All values in the following table come from r2SCAN calculations in the unnamed plane-wave code and give the band gap and surface energy of 18 films that contain magnesium.

<table>
<tr><th>crystal</th><th>crystal structure</th><th>film</th><th>band gap (eV)</th><th>surface energy (J/m²)</th></tr>
<tr><td>BaMg2Ge2(100)</td><td>I4/mmm</td><td>4.6 Å</td><td>0.00</td><td>0.8</td></tr>
<tr><td>Mg2CdO3(10-10)</td><td>P-3m1</td><td>10.8 Å</td><td>0.00</td><td>2.6</td></tr>
<tr><td>MgIn3(100)</td><td>I4/mmm</td><td>9.2 Å</td><td>0.00</td><td>0.5</td></tr>
<tr><td>Mg2C(110)</td><td>antifluorite</td><td>3.8 Å</td><td>0.00</td><td>1.3</td></tr>
<tr><td>Mg2PtSn(0001)</td><td>P6_3/mmc</td><td>4.2 Å</td><td>0.00</td><td>1.0</td></tr>
<tr><td>Mg2ZnSi2(001)</td><td>P2/c</td><td>6.7 Å</td><td>0.00</td><td>0.8</td></tr>
<tr><td>Mg2Sc6O(111)</td><td>Fm-3m</td><td>10.4 Å</td><td>0.00</td><td>1.3</td></tr>
<tr><td>Mg4SiGe(101)</td><td>P4/mmm</td><td>14.5 Å</td><td>0.62</td><td>0.7</td></tr>
<tr><td>MgTe(001)</td><td>rock salt</td><td>9.0 Å</td><td>1.07</td><td>0.3</td></tr>
<tr><td>MgNiO3(0001)</td><td>R-3</td><td>9.0 Å</td><td>1.74</td><td>0.9</td></tr>
<tr><td>Mg2Zn2HgSe5(100)</td><td>I-4m2</td><td>6.2 Å</td><td>1.77</td><td>0.4</td></tr>
<tr><td>Mg2AlAgS4(100)</td><td>I-42m</td><td>5.7 Å</td><td>2.03</td><td>0.9</td></tr>
<tr><td>Mg2ZnCdO4(11-20)</td><td>P3m1</td><td>5.0 Å</td><td>2.24</td><td>1.2</td></tr>
<tr><td>MgZnTe2(110)</td><td>I-42d</td><td>6.7 Å</td><td>2.35</td><td>0.4</td></tr>
<tr><td>Mg2ZnCd2S5(100)</td><td>Imm2</td><td>4.0 Å</td><td>3.01</td><td>0.5</td></tr>
<tr><td>Mg3Zn2O5(010)</td><td>Immm</td><td>6.4 Å</td><td>3.02</td><td>1.0</td></tr>
<tr><td>Mg2ZnO3(010)</td><td>Immm</td><td>8.6 Å</td><td>3.13</td><td>1.0</td></tr>
<tr><td>MgSiO3(11-20)</td><td>R-3</td><td>4.7 Å</td><td>4.50</td><td>1.4</td></tr>
</table>

Mg2CdO3(10-10) shows the highest surface energy in this set, 2.6 J/m², and MgTe(001) the lowest, 0.3 J/m². No clear trend links the band gap to the surface energy in the data shown here. Splitting the table helps here: the 7 crystals that contain oxygen reach a mean surface energy of 1.3 J/m², and the remaining ones 0.7 J/m².